## Computed Fermi velocity, density and lattice parameter a across crystals of space group P4/mmm that contain platinum

We calculated the Fermi velocity, density and lattice parameter a for 10 crystals of space group P4/mmm that contain platinum using LDA in VASP, and the results are gathered in the table. The mean atomic mass in the table is taken from the formula, not from the calculations.

| crystal | mean Fermi velocity (×10⁵ m/s) | density (g/cm³) | mean atomic mass (u) | a (Å) |
|---|---|---|---|---|
| ZnPt | 11.789 | 15.8 | 130.23 | 2.82 |
| Pt2WMo | 4.262 | 18.8 | 167.49 | 2.69 |
| AuPt | 5.186 | 20.7 | 196.03 | 2.78 |
| AgPt | 5.510 | 16.4 | 151.48 | 2.73 |
| Ga2PtRu | 7.455 | 13.3 | 108.90 | 3.05 |
| AlCuPt2 | 6.092 | 14.9 | 120.17 | 3.93 |
| FePt | 4.356 | 16.0 | 125.46 | 2.66 |
| Cu3Pt | 8.298 | 13.4 | 96.43 | 2.77 |
| MgNbPt2 | 6.129 | 13.7 | 126.84 | 2.84 |
| MgTaPt2 | 6.592 | 16.1 | 148.85 | 2.84 |

The highest Fermi velocity in the table belongs to ZnPt, at 11.789 ×10⁵ m/s. At the other end, Pt2WMo has the lowest Fermi velocity, at 4.262 ×10⁵ m/s. By and large, the density and the Fermi velocity move in opposite directions here: where the density is higher, the Fermi velocity is usually lower. The trend does not hold for ZnPt compared with Ga2PtRu. Although ZnPt has the higher density, 15.8 g/cm³ against 13.3 g/cm³, its Fermi velocity of 11.789 ×10⁵ m/s is higher than the 7.455 ×10⁵ m/s of Ga2PtRu.

As a rule, LDA underestimates volumes slightly. The densities are therefore slightly higher than measured ones.